All entries in the table come from PBEsol calculations in the unnamed code and give the substitution energy and change in volume per atom of 7 cerium-doped crystals.

<table>
<tr><th>crystal</th><th>crystal structure</th><th>defect</th><th>substitution energy (eV)</th><th>change in volume (%)</th></tr>
<tr><td>WSi2</td><td>I4/mmm</td><td>Ce-doped, cell of 27 atoms</td><td>3.8</td><td>4.824</td></tr>
<tr><td>W</td><td>bcc</td><td>Ce-doped, cell of 32 atoms</td><td>2.5</td><td>1.079</td></tr>
<tr><td>Ta2O5</td><td>C2/c</td><td>Ce-doped, cell of 42 atoms</td><td>1.9</td><td>2.542</td></tr>
<tr><td>Y2O3</td><td>Ia-3</td><td>Ce-doped, cell of 40 atoms</td><td>1.1</td><td>0.909</td></tr>
<tr><td>ZrO2</td><td>P2_1/c</td><td>Ce-doped, cell of 24 atoms</td><td>0.8</td><td>2.944</td></tr>
<tr><td>TiO2</td><td>P4_2/mnm</td><td>Ce-doped, cell of 24 atoms</td><td>0.2</td><td>7.894</td></tr>
<tr><td>BaTiO3</td><td>Amm2</td><td>Ce-doped, cell of 30 atoms</td><td>−0.3</td><td>−2.546</td></tr>
</table>

The substitution energy is highest for Ce-doped WSi2, at 3.8 eV, and lowest for Ce-doped BaTiO3, at −0.3 eV. The table shows no clear relation between substitution energy and change in volume per atom. The energies listed are for neutral defects. Atoms removed or added are exchanged with the pure elements.